We calculated the effective electron mass and minimum direct gap of 8 crystals of four elements with SCAN in VASP, and the table summarizes the results. Structural relaxation was done beforehand with PBEsol.

| crystal | structure | electron mass (mₑ) | minimum direct gap (eV) |
|---|---|---|---|
| HfSiCO6 | P1 | 1.9 | 5.3 |
| Mg2ZrTiO6 | P4mm | 0.5 | 3.6 |
| Y2WSiO8 | I-4 | 2.2 | 3.4 |
| Hf2GeSnO8 | Cmmm | 0.4 | 2.5 |
| ScAlInN3 | Cm | 0.3 | 2.5 |
| Ba2SrSn3O9 | P4/mmm | 0.2 | 2.3 |
| LaScCdO4 | I4mm | 0.7 | 2.1 |
| Al3GaSb2As2 | Cmm2 | 0.1 | 0.7 |

Looking at the minimum direct gap column, the largest value is 5.3 eV for HfSiCO6 and the smallest is 0.7 eV for Al3GaSb2As2. The minimum direct gap and the effective electron mass tend to go together in this table: a larger minimum direct gap usually comes with a larger effective electron mass. Compare ScAlInN3 with LaScCdO4. Although ScAlInN3 has the larger minimum direct gap (2.5 eV versus 2.1 eV), its effective electron mass of 0.3 mₑ is smaller than the 0.7 mₑ of LaScCdO4.